Comparing crystals that contain lanthanum by minimum direct gaps

Here the calculated minimum direct gaps are shown for 9 crystals that contain lanthanum. The values come from PBE calculations carried out in GPAW. The crystal structures used here were relaxed beforehand with PBEsol. No calculation is involved in the mean atomic mass, which is obtained from the formula.

```
crystal,structure,mean atomic mass (u),minimum direct gap (eV)
LiLaW2Se8,I-4,95.44,0.41
LiLaW2S8,I-4,64.17,0.91
LaTa2AgO7,P4/mmm,65.52,1.91
LiLaTe2O8,I-4,44.09,2.25
SrLaGaO4,I4mm,51.46,3.59
LaYGa2O6,R32,46.33,3.93
LiLaW2O8,I-4,53.46,4.11
KLaC2O6,Cm,29.80,4.17
LaLuSi2O7,C2,43.82,4.82
```

Across most of the table, the crystals with a higher mean atomic mass are the ones with a smaller minimum direct gap. One exception is LiLaW2O8 compared with LiLaTe2O8: its mean atomic mass is higher, 53.46 u against 44.09 u, but its minimum direct gap of 4.11 eV is larger than the 2.25 eV of LiLaTe2O8. The two ends of the minimum direct gap column are LaLuSi2O7, whose value of 4.82 eV is the largest, and LiLaW2Se8, whose value of 0.41 eV is the smallest.